# Calculated mean nearest-neighbour distance and effective electron mass of crystals that contain scandium

This table covers 10 crystals that contain scandium. Their mean nearest-neighbour distance and effective electron mass were calculated with rSCAN using GPAW. Only the formula is needed for the mean atomic mass, which is therefore not a result of the calculations.

| crystal | structure | mean atomic mass (u) | mean nearest-neighbour distance (Å) | electron mass (mₑ) |
|---|---|---|---|---|
| ScNiSb | half-Heusler | 75 | 2.6288 | 0.81 |
| ScInN2 | P4/mmm | 47 | 2.2808 | 0.14 |
| ScAgF4 | R-3m | 38 | 2.1440 | 0.64 |
| ScN | P6_3/mmc | 29 | 2.1379 | 0.40 |
| ScAlN2 | P-6m2 | 25 | 2.0302 | 0.58 |
| ScAl2GaN4 | P3m1 | 28 | 1.9242 | 0.94 |
| ScGaCu2O4 | P-3m1 | 38 | 1.8959 | 0.48 |
| ScAlCu2O4 | P-3m1 | 33 | 1.8903 | 0.63 |
| ScAl2GaO6 | Cm | 26 | 1.8163 | 0.42 |
| YScSi2O7 | C2 | 27 | 1.7284 | 1.93 |

The effective electron mass ranges from 0.14 mₑ for ScInN2 to 1.93 mₑ for YScSi2O7. No clear relation between effective electron mass and mean nearest-neighbour distance appears in this table.

Calculations of this kind do not show whether all of these crystals can be made, and some exist only on paper.